Comparing outward shift of the neighbours, defect formation energy and maximum shift of a host atom across point defects in crystals that contain aluminium

The table below lists the outward shift of the neighbours, defect formation energy and maximum shift of a host atom of 10 point defects in crystals that contain aluminium, all calculated with PBE in GPAW.

```
crystal    crystal structure                                              defect  mean outward shift of neighbours (Å)  defect formation energy (eV)  max. shift of a host atom (Å)
AlIn3O6                   R3   Al-on-In antisite (site 2 of 3), cell of 40 atoms                                 -0.17                          -2.9                           0.23
ZnAl                    R-3m                 Al-on-Zn antisite, cell of 50 atoms                                  0.01                           0.0                           0.03
TiAl                  P4/mmm                 Ti-on-Al antisite, cell of 32 atoms                                 -0.02                           0.2                           0.03
AlGaH6                  Imma          H vacancy (next to 2 Ga), cell of 31 atoms                                  0.01                           0.6                           0.07
NaAlGe                P4/nmm                 Ge-on-Al antisite, cell of 24 atoms                                  0.04                           0.6                           0.06
Sc4AlInN6               Cmmm           N vacancy (site 2 of 4), cell of 23 atoms                                  0.03                           1.6                           0.28
Al4As3P                 Pmm2  As-on-Al antisite (next to 4 As), cell of 32 atoms                                  0.14                           2.3                           0.14
AlInB2P4                 R3m                        Al vacancy, cell of 31 atoms                                 -0.27                           2.5                           0.35
AlAs             zinc blende                        As vacancy, cell of 31 atoms                                 -0.23                           3.2                           0.23
Al4BAs5                  R3m          Al vacancy (site 4 of 4), cell of 29 atoms                                 -0.26                           3.4                           0.29
```

Most of the time, the crystals whose defect formation energy is higher are also the ones whose maximum shift of a host atom is larger. The Ge-on-Al antisite in NaAlGe and the Al-on-In antisite in AlIn3O6 depart from this pattern. The defect formation energy is higher for the Ge-on-Al antisite in NaAlGe (0.6 eV) than for the Al-on-In antisite in AlIn3O6 (-2.9 eV), yet the maximum shift of a host atom of the Ge-on-Al antisite in NaAlGe, at 0.06 Å, is smaller than the 0.23 Å found for the Al-on-In antisite in AlIn3O6. We split the table into the 3 crystals that contain indium and the others. The mean maximum shift of a host atom is 0.29 Å for the first group and 0.12 Å for the second. The defects are neutral, and their energies refer to atoms exchanged with the pure elements.